Here we compare 10 sheets that contain niobium. For each, the table gives the mean nearest-neighbour distance and minimum direct gap. These were calculated with PBEsol, using VASP.

| crystal | mean nearest-neighbour distance (Å) | minimum direct gap (eV) |
|---|---|---|
| NbAlAs2I2 | 2.5941 | 0.7 |
| TaNbSe2S2I4 | 2.5330 | 1.4 |
| NbSeSI2 | 2.5309 | 1.4 |
| NbAlAs2Cl2 | 2.4182 | 0.7 |
| NbReWS6 | 2.3925 | 1.4 |
| NbHgSeS2 | 2.3339 | 1.4 |
| NbS2Cl2 | 2.3133 | 1.6 |
| YNbBr2N2 | 2.3028 | 0.9 |
| LuNbBr2N2 | 2.2811 | 0.8 |
| NbInBr2N2 | 2.2622 | 1.3 |

The largest mean nearest-neighbour distance in the table is that of NbAlAs2I2. The smallest is that of NbInBr2N2. The minimum direct gap and the mean nearest-neighbour distance show no clear relation in this table.